Crystals of space group F-43m compared by longitudinal speed of sound and mean nearest-neighbour distance

Here we look at 10 crystals of space group F-43m. For each one, the table gives the longitudinal speed of sound and mean nearest-neighbour distance, calculated with MACE-MPA-0 using MACE.

```
crystal    longitudinal speed of sound (km/s)  mean nearest-neighbour distance (Å)
ZnAl4CdO8                               7.589                                 1.95
KBaNbSnO6                               6.685                                 2.21
MgAl4CuO8                               8.656                                 1.94
ZnGa4CdO8                               6.245                                 2.03
Al4CdCuO8                               7.387                                 1.96
Cr4InCuS8                               5.647                                 2.40
ZnIn4CdO8                               5.476                                 2.15
Be4TeS7                                 5.394                                 2.13
CaLiZn2                                 3.508                                 2.91
TaRuWMo                                 5.348                                 2.74
```

The highest longitudinal speed of sound belongs to MgAl4CuO8 (8.656 km/s), and the lowest to CaLiZn2 (3.508 km/s). The mean nearest-neighbour distance and the longitudinal speed of sound tend to move in opposite directions: where the mean nearest-neighbour distance is larger, the longitudinal speed of sound is mostly lower. Here is one case that does not fit: the mean nearest-neighbour distance is 2.21 Å for KBaNbSnO6 and 2.13 Å for Be4TeS7, while the longitudinal speed of sound is 6.685 km/s for KBaNbSnO6 and 5.394 km/s for Be4TeS7, so KBaNbSnO6 has the higher longitudinal speed of sound of the two. The 3 crystals that contain aluminium have a mean longitudinal speed of sound of 7.877 km/s. For the others, the mean is 5.472 km/s. In the series ZnAl4CdO8 7.589 km/s, ZnGa4CdO8 6.245 km/s, ZnIn4CdO8 5.476 km/s, one element moves down its group step by step, and the longitudinal speed of sound decreases with each step.